Here are 17 crystals of three elements with their band gap, electronic permittivity, density and volume per atom. The values come from r2SCAN+D4 calculations run in the unnamed code.

```
crystal  structure  band gap (eV)  electronic relative permittivity  density (g/cm³)  volume per atom (Å³)
AlGaTe5        I-4          1.485                            11.756             5.46                  31.9
BiSI          Pnma          2.162                             8.366             6.47                  31.5
Mg2TeSe     P4/mmm          1.323                             6.629             4.56                  23.2
AlAgS2    P6_3/mmc          2.075                             6.407             4.26                  19.4
MgCdTe2     Pmc2_1          2.107                             5.974             4.77                  34.1
Ca2MgN2         Cc          1.407                             5.968             2.75                  16.0
InAlN2       P-4m2          1.573                             5.628             5.56                  12.7
Al2SeS       P-6m2          1.606                             5.569             2.91                  23.5
CdZnS2       P-4m2          1.962                             5.497             4.55                  22.1
Mg6SeS5      P-62m          3.885                             5.077             2.97                  18.0
Al3InN4      P-43m          3.059                             4.863             4.55                  11.5
SrCa3O4      Pm-3m          3.893                             3.531             3.86                  14.6
Sr3CaO4      Pm-3m          3.819                             3.529             4.67                  16.3
BaSrO4        Cmmm          3.071                             3.245             5.25                  15.2
MgSiO3        Cmcm          6.123                             3.177             4.14                   8.1
Na3LiH4      Pm-3m          4.127                             3.018             1.33                  12.4
MgZnF4      I4_1md          5.540                             2.174             4.12                  11.1
```

Broadly, the crystals with a larger volume per atom are the ones with a higher electronic permittivity, though there are exceptions. Sr3CaO4 doesn't fit that tendency. Its volume per atom is larger than that of InAlN2 (16.3 Å³ against 12.7 Å³), yet its electronic permittivity is lower (3.529 against 5.628). Taking the 3 crystals that contain tellurium as one group, their mean volume per atom is 29.7 Å³, while the other crystals average 16.6 Å³. MgCdTe2 has the largest volume per atom in the table (34.1 Å³), and MgSiO3 has the smallest volume per atom (8.1 Å³).